Here the calculated band gap on the k-point mesh and net spin moment per atom are shown for 12 crystals of four elements. The values come from PBE+U calculations carried out in VASP 6.6.1. A gap below 0.1 eV counts as zero.

```
crystal       structure  gap on the k-point mesh (eV)  net moment per atom (μB)
MgFe4Ag3O8         C2/m                          0.39                      0.56
V7NiO12F4            Cm                          0.85                      0.46
RbCrAgO3           Pnma                          0.67                      0.33
Na2FeCuF6        P2_1/c                          0.27                      0.30
Rb4CaFe3F12        R-3m                          3.45                      0.20
Na2Ti7Cr2O19       C2/m                          0.86                      0.13
RbNiRe2O8           P-3                          0.00                      0.08
VZnCuO4          P4_122                          0.00                      0.00
Sr3VPdO6           R-3c                          0.35                      0.00
Sr3VRu2O9      P6_3/mmc                          0.00                      0.00
Sr3CrMoO7          I4mm                          1.44                      0.00
NaMnW2O8           P2/c                          1.26                      0.00
```

Compare two groups. Group one: the 3 crystals that contain iron, with a mean net spin moment per atom of 0.35 μB. Group two: the rest, with 0.11 μB. Look at the net spin moment per atom and band gap on the k-point mesh columns side by side. No clear trend appears in this set.